**Crystals of space group R3: calculated minimum direct gaps**

For 15 crystals of space group R3, the minimum direct gaps given below were computed with FLEUR at the PBEsol level. Prior to these calculations, all structures had been relaxed using r2SCAN. The mean atomic mass requires no calculation and is obtained from the chemical formula.

```
crystal	mean atomic mass (u)	minimum direct gap (eV)
Sc3GaO6	30	4.34
LuYAl2O6	41	4.18
LaYAl2O6	38	4.09
Sc2AlInO6	33	3.87
Li2HfTeO6	42	3.75
YSc2InO6	39	3.64
AlGa3O6	33	3.53
Li2ZrTeO6	33	3.51
AlGa2N3	35	2.55
ScIn3O6	49	2.25
Cd2SiGeO6	42	2.17
YIn3O6	53	2.07
Ag3SI	97	0.89
Ag3SBr	87	0.86
GaIn3S6	61	0.50
```

The largest minimum direct gap in the table, 4.34 eV, belongs to Sc3GaO6, and the smallest, 0.50 eV, to GaIn3S6. With some exceptions, the crystals with a larger minimum direct gap show a lower mean atomic mass.

A counterexample is given by LuYAl2O6 and AlGa3O6. With a minimum direct gap of 4.18 eV, LuYAl2O6 exceeds AlGa3O6 (3.53 eV) in this respect, but its mean atomic mass, 41 u, is higher than the 33 u found for AlGa3O6. The 3 crystals that contain sulfur have a mean minimum direct gap of 0.75 eV, compared with 3.33 eV for the remaining entries.